Work function, surface energy and mean nearest-neighbour distance of films with (001) faces that contain tellurium

This section reports the work function, surface energy and mean nearest-neighbour distance of 6 films with (001) faces that contain tellurium. The values were computed at the r2SCAN level using the unnamed code.

```
crystal           crystal structure    film  work function (eV)  surface energy (J/m²)  mean nearest-neighbour distance (Å)
YbTe(001)                 rock salt  15.6 Å                2.89                    0.4                               3.0988
Y5AuTe4(001)                   I4/m  12.1 Å                3.21                    0.6                               2.9266
Ni3Te2(001)                  P2_1/m  15.2 Å                4.70                    0.7                               2.4851
PdTe2(001)                     Pa-3  16.7 Å                4.73                    0.3                               2.7294
Te(001)                       Pm-3m  16.0 Å                4.74                    0.2                               3.1240
Ta4InTe4Se4(001)              F-43m  16.8 Å                4.83                    0.2                               2.6083
```

The work function ranges from 2.89 eV for YbTe(001) to 4.83 eV for Ta4InTe4Se4(001). Where the surface energy is higher, the work function is mostly smaller. The tendency does not hold for Ni3Te2(001) and YbTe(001). Of the two, Ni3Te2(001) has the higher surface energy, at 0.7 J/m² compared with 0.4 J/m². Its work function, however, is larger: 4.70 eV compared with 2.89 eV.